Here we have 11 films that contain germanium, and for each one the table lists the minimum direct gap, electron affinity and ionisation energy, which we calculated with revPBE in SIESTA 5.4.2. Before these calculations, the crystal structures had already been relaxed with PBEsol.

```
crystal          crystal structure             film  minimum direct gap (eV)  electron affinity (eV)  ionisation energy (eV)
Si2GeC(100)                 Pmn2_1           10.1 Å                    0.712                    4.38                   4.682
MgGeO3(100)                   C2/m            6.2 Å                    3.845                    3.89                   7.630
ZnBeGeSnP4(100)                I-4            8.1 Å                    0.873                    3.99                   4.745
SiGeO4(001)                P-42_1m           11.2 Å                    0.896                    5.24                   6.139
Si4GeC3(010)                    Cm            6.4 Å                    1.109                    4.09                   4.727
Si3Ge(010)                      Cc  6.7 Å, H-capped                    0.978                    3.54                   4.191
GeTe(11-20)                    R3m           12.5 Å                    0.636                    3.81                   4.442
Ge2Sb2Te5(010)                  Cm            6.0 Å                    0.496                    3.62                   4.101
Si2Ge3Sn(11-20)               P3m1  6.1 Å, H-capped                    1.645                    2.94                   4.582
TiGe2O6(001)                    C2            5.8 Å                    2.447                    4.62                   7.066
CdGeP2(110)                  I-42d            6.1 Å                    0.598                    4.59                   5.188
```

There's a tendency here. Where the ionisation energy is higher, the electron affinity is usually larger as well. Not every crystal fits, though. MgGeO3(100) has an ionisation energy of 7.630 eV against 4.682 eV for Si2GeC(100), but its electron affinity, at 3.89 eV, is smaller than the 4.38 eV of Si2GeC(100).

Another case of the same kind is Si2Ge3Sn(11-20) next to Ge2Sb2Te5(010). Here Si2Ge3Sn(11-20) sits at 4.582 eV in ionisation energy and Ge2Sb2Te5(010) at 4.101 eV, so Si2Ge3Sn(11-20) is the one whose ionisation energy is higher. Even so, Si2Ge3Sn(11-20) has an electron affinity of 2.94 eV, which is smaller than the 3.62 eV of Ge2Sb2Te5(010). The ionisation energy spans from 4.101 eV for Ge2Sb2Te5(010) up to 7.630 eV for MgGeO3(100).